### Crystals of space group Pm-3m that contain carbon compared by lattice parameter a and elastic constant C44

Below are the lattice parameter a and elastic constant C44 of 7 crystals of space group Pm-3m that contain carbon, all calculated in UPET at the PET-OMat-S level.

<table>
<tr><th>crystal</th><th>a (Å)</th><th>C44 (GPa)</th></tr>
<tr><td>AlFe3C</td><td>3.735</td><td>107.67</td></tr>
<tr><td>GaFe3C</td><td>3.739</td><td>93.60</td></tr>
<tr><td>Fe3SnC</td><td>3.824</td><td>107.82</td></tr>
<tr><td>InFe3C</td><td>3.851</td><td>82.10</td></tr>
<tr><td>Ti3CdC</td><td>4.243</td><td>88.41</td></tr>
<tr><td>In4C3N</td><td>4.786</td><td>77.47</td></tr>
<tr><td>La3InC</td><td>5.241</td><td>34.15</td></tr>
</table>

Where the lattice parameter a is larger, the elastic constant C44 tends to be lower. The trend fails for Fe3SnC against AlFe3C. With the larger lattice parameter a (3.824 Å against 3.735 Å), Fe3SnC has the higher elastic constant C44 (107.82 GPa against 107.67 GPa). The 4 crystals that contain iron have a mean lattice parameter a of 3.787 Å, the others one of 4.757 Å. At the extremes of lattice parameter a stand La3InC with 5.241 Å and AlFe3C with 3.735 Å.